## Crystals of space group Cmmm: calculated volume per atom and density

For this part of the work we calculated the volume per atom and density of 11 crystals of space group Cmmm, using TPSS as implemented in VASP, and the results are collected in the table below. The mean atomic mass depends only on the formula, so it is not an outcome of the calculations.

| crystal | mean atomic mass (u) | volume per atom (Å³) | density (g/cm³) |
|---|---|---|---|
| AgMo | 102 | 16.041 | 10.550 |
| AgAu2 | 167 | 17.763 | 15.636 |
| Mn2Hg2N | 105 | 17.408 | 10.017 |
| LiAu2 | 134 | 17.378 | 12.768 |
| Mg5HgO6 | 35 | 10.686 | 5.414 |
| TiSi | 38 | 14.226 | 4.433 |
| CuIr | 128 | 13.453 | 15.785 |
| NbSi | 60 | 15.750 | 6.378 |
| Si3GeO8 | 24 | 8.350 | 4.721 |
| HfGeO4 | 53 | 11.211 | 7.779 |
| W2MoS9 | 63 | 28.006 | 3.716 |

On the whole, crystals with a higher mean atomic mass also tend to have a larger volume per atom, although the trend is not without exceptions. The comparison between LiAu2 and W2MoS9 runs the other way. Although the mean atomic mass of LiAu2 is higher, at 134 u against 63 u, its volume per atom is smaller, at 17.378 Å³ against 28.006 Å³. Taking the mean volume per atom separately, we obtain 10.082 Å³ for the 3 crystals that contain oxygen and 17.503 Å³ for all others.